Below are the band gap and effective hole mass of 7 crystals that contain barium. All values were calculated with PBEsol in CP2K. The geometries used here came from an earlier relaxation with r2SCAN.

| crystal | band gap (eV) | hole mass (mₑ) |
|---|---|---|
| BaTiAl2O6 (I-42m) | 1.4 | 1.097 |
| Ba3HfSn2O9 (P4/mmm) | 1.3 | 1.269 |
| CsBaI3 (Pnma) | 3.5 | 0.971 |
| BaAl2SnO6 (I-42m) | 0.9 | 0.983 |
| BaSrHfTiO6 (Pmmm) | 2.3 | 1.141 |
| BaSrTe4O12 (Amm2) | 1.9 | 2.048 |
| BaTi2SnO7 (Imma) | 1.1 | 0.585 |

CsBaI3 had the largest band gap, 3.5 eV, and BaAl2SnO6 the smallest, 0.9 eV. No clear relation between effective hole mass and band gap showed up in this table. Although CsBaI3 and BaAl2SnO6 were nearly equal in effective hole mass (0.971 mₑ, 0.983 mₑ), the band gap was 3.5 eV for CsBaI3 and 0.9 eV for BaAl2SnO6. The mean band gap was 1.1 eV for the 3 crystals that contain tin, against 2.3 eV for the rest.